Calculated with PBEsol in Quantum ESPRESSO 7.5: distance to the site's neighbours and change in volume per atom of 10 point defects in crystals that contain strontium.

```
crystal    crystal structure                      defect  mean distance to neighbours (Å)  change in volume (%)
SrPd2Ge2              I4/mmm  Au-doped, cell of 25 atoms                             2.57                 0.828
Sr3Sn2O7                Cmcm  Sb-doped, cell of 24 atoms                             2.06                 1.695
Sr2NiWO6                I4/m                     16.7% N                             1.84                -2.952
SrHfO3                  Imma                     16.7% F                             2.24                 2.419
Sr                       bcc                    12.5% Cs                             4.14                 6.644
Sr2CuO3                 Immm                       25% Y                             2.46                -1.885
SrNi4O8                 R-3m                      25% Co                             1.88                -2.772
BaSrCl4               P4/mmm                      25% Cs                             3.32                 2.490
Sr2PdO3                 Immm  Fe-doped, cell of 30 atoms                             1.86                -0.497
Sr2ZrTiO6               I4/m  Ca-doped, cell of 30 atoms                             2.80                -0.937
```

Change in volume per atom and distance to the site's neighbours tend to rise together. A larger change in volume per atom usually comes with a larger distance to the site's neighbours. The tendency does not always hold. For Sb-doped Sr3Sn2O7, the change in volume per atom is larger than for Ca-doped Sr2ZrTiO6 (1.695 % against -0.937 %), and still its distance to the site's neighbours is smaller (2.06 Å against 2.80 Å). The same break shows for SrHfO3 with 16.7% F against Au-doped SrPd2Ge2. With the larger change in volume per atom, 2.419 % against 0.828 %, SrHfO3 with 16.7% F still has a distance to the site's neighbours that is smaller, 2.24 Å against 2.57 Å. Split the table into the 7 crystals that contain oxygen and the rest. The mean change in volume per atom is -0.704 % in the first group and 3.321 % in the second. Sr with 12.5% Cs has the largest change in volume per atom in the table, 6.644 %. Sr2NiWO6 with 16.7% N has the smallest, -2.952 %.